Calculated values of the effective electron mass and effective hole mass are given below for 9 crystals that contain germanium. They were obtained with r2SCAN, using VASP 6.6.1. The crystal structures had been relaxed beforehand with PBEsol. No calculation enters the mean atomic mass, which is fixed by the formula of each crystal. Some of these crystals exist only on paper, and calculations of this kind do not show which of them can be made.

| crystal | structure | electron mass (mₑ) | hole mass (mₑ) | mean atomic mass (u) |
|---|---|---|---|---|
| Si3GeO8 | C2 | 0.575 | 2.381 | 23.7 |
| GeCN2O | Cc | 0.682 | 2.342 | 25.7 |
| Mg3SiGe2N6 | P31c | 0.214 | 1.041 | 27.5 |
| Ni4SiGeO8 | F-43m | 1.029 | 1.485 | 33.1 |
| Ba4Si3GeO12 | P1 | 0.499 | 3.769 | 44.9 |
| ZnGeSn2O6 | R3 | 1.098 | 1.926 | 47.1 |
| Ba4SiGe3O12 | P1 | 0.456 | 3.901 | 49.4 |
| Si3Ge2Sn | Imm2 | 0.269 | 0.145 | 58.0 |
| Ti2Pt2SiGe | R3m | 0.571 | 0.660 | 97.8 |

At one end of the range lies ZnGeSn2O6, with an effective electron mass of 1.098 mₑ, and at the other end lies Mg3SiGe2N6, with an effective electron mass of 0.214 mₑ. Within this set of crystals, the mean atomic mass shows no evident dependence on the effective electron mass. The 6 crystals that contain oxygen have a mean effective electron mass of 0.723 mₑ, while the mean for the remaining crystals is 0.351 mₑ. Although Si3GeO8 and Ti2Pt2SiGe hardly differ in the effective electron mass, at 0.575 mₑ and 0.571 mₑ, a clear difference is seen in the mean atomic mass, at 23.7 u and 97.8 u.